This table holds 8 crystals that contain selenium. For each one it gives the formation energy, shear modulus and transverse speed of sound, as calculated with SevenNet-l3i5 in SevenNet.

| crystal | structure | formation energy (eV/atom) | shear modulus (GPa) | transverse speed of sound (km/s) |
|---|---|---|---|---|
| MgZnSe2 | Cmmm | −0.9322 | 11.8 | 1.75 |
| MgZn2Se3 | I-4m2 | −0.8851 | 17.6 | 2.01 |
| LiInSe2 | P-4m2 | −0.8812 | 14.2 | 1.82 |
| Mg2Zn3TeSe4 | R3m | −0.8227 | 17.7 | 2.02 |
| RbNbSe3 | Amm2 | −0.8011 | 12.0 | 1.58 |
| Sn4TeSe3 | Cmmm | −0.3901 | 21.9 | 1.91 |
| GaInSe2 | P4/mmm | −0.3827 | 20.7 | 1.87 |
| Pt4Se3S | Pm-3m | 0.0590 | 33.1 | 1.66 |

As a rule, the shear modulus is higher where the formation energy is higher. The rule does not always hold. Compare RbNbSe3 and MgZn2Se3: formation energy −0.8011 eV/atom and −0.8851 eV/atom, shear modulus 12.0 GPa and 17.6 GPa. Here the crystal with the higher formation energy has the lower shear modulus, against the trend.

Split the table in two. The 3 crystals that contain zinc have a mean formation energy of −0.8800 eV/atom. The remaining ones average −0.4792 eV/atom. Pt4Se3S has the highest formation energy in the table, 0.0590 eV/atom. MgZnSe2 has the lowest, −0.9322 eV/atom.